Each row below is one of 13 films with (010) faces, with its band gap, surface energy, ionisation energy and electron affinity as calculated by VASP using PBEsol.

<table>
<tr><th>crystal</th><th>crystal structure</th><th>film</th><th>band gap (eV)</th><th>surface energy (J/m²)</th><th>ionisation energy (eV)</th><th>electron affinity (eV)</th></tr>
<tr><td>SiO2(010)</td><td>Cc</td><td>8.7 Å</td><td>1.72</td><td>1.8</td><td>6.61</td><td>4.9</td></tr>
<tr><td>ZrHfO4(010)</td><td>P2_1/c</td><td>9.7 Å</td><td>4.06</td><td>1.3</td><td>7.67</td><td>3.6</td></tr>
<tr><td>LaYO3(010)</td><td>P2_1/m</td><td>7.5 Å</td><td>2.96</td><td>1.2</td><td>4.29</td><td>1.3</td></tr>
<tr><td>NaLi2Sc3N3Cl3(010)</td><td>Cm</td><td>15.0 Å</td><td>2.88</td><td>1.1</td><td>4.98</td><td>2.1</td></tr>
<tr><td>CaAl2O4(010)</td><td>P2_1/m</td><td>9.4 Å</td><td>4.06</td><td>1.0</td><td>5.47</td><td>1.4</td></tr>
<tr><td>Hf2In2O7(010)</td><td>C2/m</td><td>13.5 Å</td><td>2.61</td><td>0.9</td><td>7.02</td><td>4.4</td></tr>
<tr><td>AlGa2As2P(010)</td><td>Cm</td><td>7.9 Å</td><td>1.03</td><td>0.8</td><td>5.24</td><td>4.2</td></tr>
<tr><td>Ge2PNO(010)</td><td>Cc</td><td>6.2 Å</td><td>1.28</td><td>0.7</td><td>5.66</td><td>4.4</td></tr>
<tr><td>GaAlAs2(010)</td><td>Cm</td><td>10.0 Å</td><td>1.30</td><td>0.7</td><td>5.30</td><td>4.0</td></tr>
<tr><td>TaNbO5(010)</td><td>P2_1/m</td><td>3.8 Å</td><td>2.73</td><td>0.6</td><td>6.77</td><td>4.0</td></tr>
<tr><td>Na2SO4(010)</td><td>Fddd</td><td>12.2 Å</td><td>4.44</td><td>0.4</td><td>6.42</td><td>2.0</td></tr>
<tr><td>BaSnS2(010)</td><td>P2_1/c</td><td>6.0 Å</td><td>1.94</td><td>0.2</td><td>3.95</td><td>2.0</td></tr>
<tr><td>Na3Ag2Cl5(010)</td><td>Immm</td><td>8.3 Å</td><td>2.04</td><td>0.2</td><td>5.12</td><td>3.1</td></tr>
</table>

Looking at electron affinity and band gap side by side, most crystals with a larger electron affinity show a smaller band gap. An example that goes the other way: the electron affinity of ZrHfO4(010) (3.6 eV) is larger than that of BaSnS2(010) (2.0 eV), and still ZrHfO4(010) has a larger band gap, 4.06 eV compared with 1.94 eV. A further case is SiO2(010) compared with AlGa2As2P(010). Here SiO2(010) has the larger electron affinity, 4.9 eV against 4.2 eV, and still its band gap (1.72 eV) is larger than that of AlGa2As2P(010) (1.03 eV).